Crystals of space group Cc that contain selenium: mean nearest-neighbour distance and lattice parameter c

Each row gives the calculated mean nearest-neighbour distance and lattice parameter c of one of 6 crystals of space group Cc that contain selenium (PET-OMat-S+D3(BJ), UPET).

```
crystal	mean nearest-neighbour distance (Å)	c (Å)
Ga2Se3	2.4001	6.665
Hg2SeS	2.5919	8.206
BiSbSe3	2.7136	7.352
GaCuSeS	2.3081	6.588
Ga2Te2Se	2.4901	7.130
Al2Se3	2.3659	7.325
```

Where the lattice parameter c is larger, the mean nearest-neighbour distance tends to be larger too. Hg2SeS goes against this: its lattice parameter c is larger than that of BiSbSe3 (8.206 Å against 7.352 Å), yet its mean nearest-neighbour distance is smaller (2.5919 Å against 2.7136 Å).